# Crystals that contain potassium and their band gap and effective hole mass

The table lists the band gap and effective hole mass of 12 crystals that contain potassium, calculated with PBEsol in GPAW 26.7.0. The mean atomic mass in the table is not a result of the calculations. It follows directly from the chemical formula.

| crystal | structure | band gap (eV) | hole mass (mₑ) | mean atomic mass (u) |
|---|---|---|---|---|
| K2PtCl6 | P4/mnc | 1.7 | 2.7 | 54 |
| K2Y2S3O | Pm | 2.2 | 0.6 | 46 |
| K4AgAuAs2 | C2/m | 1.0 | 1.6 | 76 |
| KNaLi2Te2 | Pccm | 2.3 | 0.5 | 55 |
| KInS2 | R-3m | 2.0 | 0.7 | 55 |
| KMgH3 | cubic perovskite | 2.4 | 0.7 | 13 |
| KYHf2S6 | Amm2 | 0.6 | 0.8 | 68 |
| KInSe2 | I-42d | 1.3 | 0.5 | 78 |
| KLaZr2O6 | Amm2 | 3.2 | 1.4 | 46 |
| KZnAs | P-6m2 | 0.3 | 0.2 | 60 |
| K2AgSbBr6 | Fm-3m | 0.6 | 0.3 | 79 |
| KNaHCl | I-4m2 | 3.6 | 4.6 | 25 |

The largest band gap in the table belongs to KNaHCl, at 3.6 eV, and the smallest band gap to KZnAs, at 0.3 eV. Crystals with a higher mean atomic mass tend to have a smaller band gap. KInSe2 and KZnAs run against this tendency. KInSe2 has the higher mean atomic mass of the two (78 u against 60 u), yet its band gap is larger (1.3 eV against 0.3 eV).